I ran PBE+D3 calculations in CP2K 2026.2 for 10 point defects in crystals that contain antimony, and the table collects the resulting outward shift of the neighbours and maximum shift of a host atom.

| crystal | crystal structure | defect | mean outward shift of neighbours (Å) | max. shift of a host atom (Å) |
|---|---|---|---|---|
| GaSb | zinc blende | Ga vacancy, cell of 31 atoms | -0.38 | 0.38 |
| InSb3Te3Se3 | P1 | Te vacancy (next to 2 In and 1 Sb), cell of 29 atoms | -0.29 | 1.54 |
| Sb2TeSe2 | R3m | Te vacancy, +3% biaxial strain in the (0001) plane, cell of 34 atoms | -0.10 | 0.15 |
| CaSb2 | Cmcm | Ca vacancy, cell of 29 atoms | -0.10 | 0.19 |
| Bi3SbTe6 | – | Te vacancy (site 5 of 6), sheet, cell of 19 atoms | -0.08 | 0.19 |
| B2SbAs | P-4m2 | B vacancy, cell of 31 atoms | -0.07 | 0.21 |
| BiSb3Te6 | R3m | Sb vacancy (site 1 of 3), cell of 29 atoms | -0.03 | 0.18 |
| InSb3Te6 | R3m | Sb vacancy (site 3 of 3), cell of 29 atoms | -0.03 | 0.18 |
| Sb2Te2S | P1 | Te-on-S antisite (site 1 of 3), cell of 30 atoms | 0.08 | 0.15 |
| BiSbTe3 | – | Bi vacancy, sheet, cell of 19 atoms | 0.23 | 2.43 |

If I sort the table by outward shift of the neighbours, the Bi vacancy in BiSbTe3 comes out on top at 0.23 Å and the Ga vacancy in GaSb at the bottom at -0.38 Å. There is no obvious pattern connecting the maximum shift of a host atom with the outward shift of the neighbours in this set. Averaging the outward shift of the neighbours gives 0.04 Å for the 3 crystals that contain bismuth and -0.13 Å for all the others.